What follows is a table of 9 crystals that contain oxygen together with their minimum direct gaps. The values are not measured but calculated, using PBEsol as implemented in Elk 10.4.9. Before these calculations were made, the structures had been relaxed with a different method, r2SCAN. The mean atomic mass in the table is not a result of the calculations but follows directly from the chemical formula.

\begin{tabular}{lrrr}
\hline
crystal & structure & mean atomic mass (u) & minimum direct gap (eV) \\
\hline
Ba2SO & P4/mmm & 80.68 & 1.6 \\
Sr2SO & P4/mmm & 55.82 & 2.1 \\
ZnO & rock salt & 40.69 & 2.2 \\
Ca2SO & P4/mmm & 32.05 & 2.2 \\
MgHgO2 & R-3m & 64.22 & 2.3 \\
Mg2SO & P4/mmm & 24.17 & 3.1 \\
AlO & I4/mmm & 21.49 & 3.2 \\
SrCaZr2O6 & Imm2 & 40.61 & 3.7 \\
Li2O & antifluorite & 9.96 & 5.4 \\
\hline
\end{tabular}

Comparing the mean atomic mass with the minimum direct gap, one finds that a higher mean atomic mass goes with a smaller minimum direct gap in most of the table. A departure from this tendency is seen for SrCaZr2O6 and Mg2SO. Of the two, SrCaZr2O6 has the higher mean atomic mass, 40.61 u compared with 24.17 u, whereas its minimum direct gap, 3.7 eV, is larger than the 3.1 eV of Mg2SO. Grouping the crystals shows a mean minimum direct gap of 2.2 eV for the 4 that contain sulfur, set against 3.4 eV for all the others. The largest minimum direct gap in the table belongs to Li2O and the smallest to Ba2SO, the two values being 5.4 eV and 1.6 eV.